## Films with (010) faces that contain nickel: surface energy and mean nearest-neighbour distance

I ran PET-OMat-S calculations in UPET 0.3.1 for 16 films with (010) faces that contain nickel. The table gives their surface energy and mean nearest-neighbour distance.

```
crystal	crystal structure	film	surface energy (J/m²)	mean nearest-neighbour distance (Å)
CoNiB(010)	Ima2	7.5 Å	2.87	2.00
Mn2CoNiP2(010)	P2_1/m	3.4 Å	1.86	2.29
CoNiSiGe(010)	Pmc2_1	17.5 Å	1.88	2.30
NiSi(010)	Pmmn	4.9 Å	1.66	2.32
Ni2SiGe(010)	Pmn2_1	16.0 Å	1.53	2.33
NiPdGe2(010)	P2_1/m	5.2 Å	1.09	2.38
NiPdSiGe(010)	Pmc2_1	18.2 Å	1.28	2.38
VNi2(010)	Immm	3.6 Å	2.81	2.43
Fe6Co5Ni(010)	Cmmm	17.8 Å	2.28	2.43
Al2Ni3Sb2(010)	Cm	5.9 Å	1.10	2.46
Fe3CoNiPd(010)	Amm2	7.3 Å	2.15	2.48
CoNiRu(010)	Imm2	8.8 Å	2.62	2.48
FeNi(010)	Cmmm	5.4 Å	2.38	2.48
Al2NiAg(010)	C2/m	8.5 Å	1.23	2.54
TiAl6Ni(010)	C2/m	7.8 Å	1.24	2.59
ZrNi(010)	Cmcm	15.0 Å	1.29	2.63
```

In this set, the mean nearest-neighbour distance doesn't follow the surface energy in any clear direction. The mean nearest-neighbour distance of ZrNi(010) is the largest here, 2.63 Å. The mean nearest-neighbour distance of CoNiB(010) is the smallest, 2.00 Å.